The table lists the minimum direct gaps of 12 crystals of four elements, calculated with LDA in PySCF. Structure relaxation was done earlier, with r2SCAN+D3(BJ). Only the mean atomic mass is not a calculated value. It is derived from the formula.

| crystal | minimum direct gap (eV) | mean atomic mass (u) |
|---|---|---|
| Sb4Te2Se3S (Cm) | 0.53 | 101 |
| Sb2TeSeS (R3m) | 0.57 | 96 |
| ZrPtSe2S2 (Pm) | 0.66 | 85 |
| W2Mo2Se3S5 (P3m1) | 0.92 | 80 |
| AgSbP2Se6 (C2) | 0.95 | 77 |
| Mo2TeSe2S (Pm) | 0.96 | 85 |
| W2Mo2SeS7 (P3m1) | 1.06 | 72 |
| HfSnSe3S (P3m1) | 1.10 | 94 |
| HfPtSe2S2 (P3m1) | 1.17 | 99 |
| W2Mo2Se7S (Pm) | 1.20 | 95 |
| W2TeSeS2 (P3m1) | 1.32 | 106 |
| SbAsI3Cl3 (P3) | 2.56 | 85 |

Across the table the minimum direct gap ranges from 0.53 eV for Sb4Te2Se3S to 2.56 eV for SbAsI3Cl3. Knowing the minimum direct gap of a crystal in this table says little about its mean atomic mass. A calculated structure is not proof that a crystal can be made. Several of the crystals here are known only from calculations.